## Calculated minimum direct gap and lattice parameter c of crystals of space group R3c that contain oxygen

For 8 crystals of space group R3c that contain oxygen, we calculated the minimum direct gap and lattice parameter c with r2SCAN as implemented in the unnamed code.

| crystal | minimum direct gap (eV) | c (Å) |
|---|---|---|
| Ag3PO4 | 1.079 | 10.457 |
| ZnGeO3 | 2.455 | 13.052 |
| AlGaO3 | 4.899 | 13.186 |
| AlBiO3 | 3.529 | 13.357 |
| SrTiO3 | 2.476 | 13.544 |
| ScCrO3 | 2.676 | 13.696 |
| MgHfO3 | 5.927 | 14.208 |
| MgZrO3 | 5.316 | 14.238 |

Of all crystals listed, MgZrO3 has the largest lattice parameter c (14.238 Å), while Ag3PO4 has the smallest lattice parameter c (10.457 Å). The minimum direct gap mostly increases with the lattice parameter c, so a larger lattice parameter c usually means a larger minimum direct gap. A departure from this pattern appears for SrTiO3 and AlGaO3. The lattice parameter c is larger for SrTiO3 (13.544 Å) than for AlGaO3 (13.186 Å), yet the minimum direct gap is smaller for SrTiO3 (2.476 eV) than for AlGaO3 (4.899 eV). With lattice parameter c values of 13.052 Å and 13.186 Å, ZnGeO3 and AlGaO3 are close in lattice parameter c. Their minimum direct gap values, 2.455 eV and 4.899 eV, are clearly apart.